### Crystals that contain terbium: density, maximum atomic spin moment and volume per atom

For 14 crystals that contain terbium, I calculated density, maximum atomic spin moment and volume per atom with PBE in VASP 6.6.1, and the table collects them. Unlike the other columns, the mean atomic mass follows from the formula alone.

| crystal | structure | density (g/cm³) | mean atomic mass (u) | max. spin moment of an atom (μB) | volume per atom (Å³) |
|---|---|---|---|---|---|
| TbY2ClO4 | P4/mmm | 5.25 | 55 | 5.84 | 17.2 |
| TbVO4 | I4_1/amd | 5.46 | 46 | 5.83 | 13.9 |
| TbP | rock salt | 6.82 | 95 | 5.78 | 23.1 |
| TbS | rock salt | 7.21 | 95 | 5.53 | 22.0 |
| TbTe | WC type | 7.59 | 143 | 5.70 | 31.3 |
| TbAs | rock salt | 7.68 | 117 | 5.75 | 25.3 |
| TbTe | rock salt | 7.69 | 143 | 5.46 | 30.9 |
| TbSe | rock salt | 7.84 | 119 | 5.49 | 25.2 |
| Tb3Al | Cu3Au type | 7.86 | 126 | 5.74 | 26.6 |
| TbO2 | fluorite | 8.34 | 64 | 6.14 | 12.7 |
| TbNi4Si | Cmmm | 8.53 | 70 | 5.80 | 13.7 |
| TbNiSb | half-Heusler | 8.65 | 113 | 5.78 | 21.7 |
| TbBi | rock salt | 9.31 | 184 | 5.69 | 32.8 |
| TbN | rock salt | 9.71 | 86 | 5.88 | 14.8 |

There is a tendency for mean atomic mass and maximum atomic spin moment to move in opposite directions: where the mean atomic mass is higher, the maximum atomic spin moment is usually smaller. Compare Tb3Al with TbS: Tb3Al has the higher mean atomic mass, 126 u against 95 u, while its maximum atomic spin moment of 5.74 μB is larger than the 5.53 μB of TbS.

In the series TbS 5.53 μB, TbSe 5.49 μB, TbTe (rock salt) 5.46 μB, each step down the group decreases the maximum atomic spin moment. TbO2 has the largest maximum atomic spin moment here (6.14 μB), and TbTe (rock salt) the smallest (5.46 μB).